# Computed change in volume per atom, distance to the site's neighbours and substitution energy for a set of scandium-doped crystals

Using UPET at the PET-OMAD-S level, the change in volume per atom, distance to the site's neighbours and substitution energy were computed for 12 scandium-doped crystals, and the table below reports them.

| crystal | crystal structure | defect | change in volume (%) | mean distance to neighbours (Å) | substitution energy (eV) |
|---|---|---|---|---|---|
| LaHg | CsCl type | Sc-doped, cell of 32 atoms | -1.57 | 3.140 | 0.497 |
| CaCuO2 | P4/mmm | Sc-doped, cell of 32 atoms | -1.17 | 2.298 | -1.461 |
| YAlRu3Si | P-6m2 | Sc-doped, cell of 36 atoms | -0.60 | 3.269 | 0.597 |
| SiGe2Sn | R3m | Sc-doped, cell of 32 atoms | -0.49 | 2.634 | 0.291 |
| ZrAg | R-3m | Sc-doped, cell of 32 atoms | 0.09 | 3.009 | -0.155 |
| Hf2GeSnO8 | Immm | Sc-doped, cell of 36 atoms | 0.09 | 2.089 | 1.851 |
| Hf2Ta2NbC5 | R3m | Sc-doped, cell of 30 atoms | 0.50 | 2.271 | -0.421 |
| NbW2 | cubic Laves | Sc-doped, cell of 24 atoms | 0.54 | 3.127 | -0.141 |
| HfTiN2 | P4/mmm | Sc-doped, cell of 32 atoms | 0.76 | 2.214 | -0.759 |
| TiSi | Cmmm | Sc-doped, cell of 32 atoms | 0.91 | 2.778 | 0.189 |
| TiTaSi4 | F222 | Sc-doped, cell of 36 atoms | 1.03 | 2.864 | 0.682 |
| Ti2Al9W | P4/mmm | Sc-doped, cell of 24 atoms | 1.47 | 2.837 | -0.421 |

The values for change in volume per atom and distance to the site's neighbours appear unrelated in this table. The 4 crystals that contain titanium have a mean change in volume per atom of 1.04 %, while the remaining crystals average -0.33 %. Among all entries, Sc-doped Ti2Al9W shows the largest change in volume per atom and Sc-doped LaHg the smallest change in volume per atom, with values of 1.47 % and -1.57 % respectively. The defect energies are for neutral defects, where atoms are exchanged with the pure elements.